I used UPET with PET-OMat-S to calculate the lattice parameter c and Poisson's ratio for 10 crystals of space group Pmc2_1 that contain silicon. The table gives the values I obtained.

```
crystal	c (Å)	Poisson's ratio
ZrNbSi2	6.80	0.248
ZrTaSi2	6.75	0.246
ScVSi2	6.65	0.233
PdPtSi2	5.60	0.330
NiRuSi2	5.59	0.273
TaPt2Si3	5.58	0.301
NiPdSiGe	5.55	0.328
VPt2Si3	5.46	0.296
Ni2SiGe	5.32	0.332
CoNiSiGe	5.32	0.311
```

- There is a rough trend in the table. The crystals with a higher Poisson's ratio usually have a smaller lattice parameter c.
- For PdPtSi2 and VPt2Si3, the relation is reversed. The Poisson's ratio of PdPtSi2 is higher (0.330 against 0.296), but its lattice parameter c is larger (5.60 Å against 5.46 Å).
- Likewise, ZrNbSi2 has a higher Poisson's ratio than ScVSi2 (0.248 and 0.233), while the lattice parameter c I calculated for ZrNbSi2, 6.80 Å, is larger than the 6.65 Å I got for ScVSi2.